Calculation of maximum atomic spin moment and surface energy for films with (001) faces

Listed below are the maximum atomic spin moment and surface energy of 11 films with (001) faces. All values were calculated at the PBEsol level, with VASP used throughout.

<table>
<tr><th>crystal</th><th>crystal structure</th><th>film</th><th>max. spin moment of an atom (μB)</th><th>surface energy (J/m²)</th></tr>
<tr><td>CrSb2(001)</td><td>Pnnm</td><td>6.3 Å</td><td>3.4</td><td>0.97</td></tr>
<tr><td>FeCo5(001)</td><td>P2/m</td><td>12.0 Å</td><td>2.4</td><td>2.50</td></tr>
<tr><td>CoRh(001)</td><td>C2/m</td><td>7.9 Å</td><td>1.9</td><td>2.64</td></tr>
<tr><td>Co2Rh(001)</td><td>Immm</td><td>3.8 Å</td><td>1.9</td><td>2.66</td></tr>
<tr><td>Co(001)</td><td>Fd-3m</td><td>5.9 Å</td><td>1.8</td><td>2.76</td></tr>
<tr><td>Co4Ni(001)</td><td>Immm</td><td>12.2 Å</td><td>1.8</td><td>2.96</td></tr>
<tr><td>CoCu(001)</td><td>P2/m</td><td>14.2 Å</td><td>1.7</td><td>1.95</td></tr>
<tr><td>VO2(001)</td><td>P4_2/mnm</td><td>5.6 Å</td><td>1.1</td><td>1.25</td></tr>
<tr><td>Ni(001)</td><td>fcc</td><td>8.7 Å</td><td>0.7</td><td>2.63</td></tr>
<tr><td>Ni2Cu2Ru(001)</td><td>C2/m</td><td>4.1 Å</td><td>0.7</td><td>2.15</td></tr>
<tr><td>Al3Fe2(001)</td><td>I4/mmm</td><td>14.2 Å</td><td>0.0</td><td>1.27</td></tr>
</table>

The maximum atomic spin moment ranges from 0.0 μB for Al3Fe2(001) to 3.4 μB for CrSb2(001). Within this table, the maximum atomic spin moment shows no recognisable trend with the surface energy.